## Tabulated minimum direct gaps of crystals of space group Pmm2

Calculations with LDA in VASP provided the minimum direct gaps of 10 crystals of space group Pmm2, which are listed in the table below. The crystal structures used in these calculations had previously been relaxed with PBE+D3(BJ). The column with the mean atomic mass is derived from the formula and not from any calculation.

| crystal | minimum direct gap (eV) | mean atomic mass (u) |
|---|---|---|
| Mg2ZrGeO6 | 2.8 | 30.85 |
| AlB3N4 | 2.6 | 14.43 |
| Sr2ZrGeO6 | 2.3 | 43.51 |
| ZrGePb2O6 | 2.1 | 67.42 |
| W3MoS8 | 1.4 | 75.33 |
| WMo3S8 | 1.4 | 60.68 |
| Mo2SeS3 | 1.2 | 61.18 |
| W3MoSe8 | 1.0 | 106.60 |
| WMo3Se8 | 1.0 | 91.95 |
| W3MoTe4Se4 | 0.8 | 122.81 |

Among these crystals, Mg2ZrGeO6 has the largest minimum direct gap, at 2.8 eV, and W3MoTe4Se4 the smallest, at 0.8 eV. A crystal with a higher mean atomic mass usually has a smaller minimum direct gap, with some exceptions. ZrGePb2O6 and WMo3S8 run against this tendency. ZrGePb2O6 has the higher mean atomic mass of the two (67.42 u and 60.68 u), while its minimum direct gap is larger (2.1 eV and 1.4 eV). Averaged over the 6 crystals that contain molybdenum, the minimum direct gap is 1.1 eV. For the remaining crystals the mean is 2.5 eV.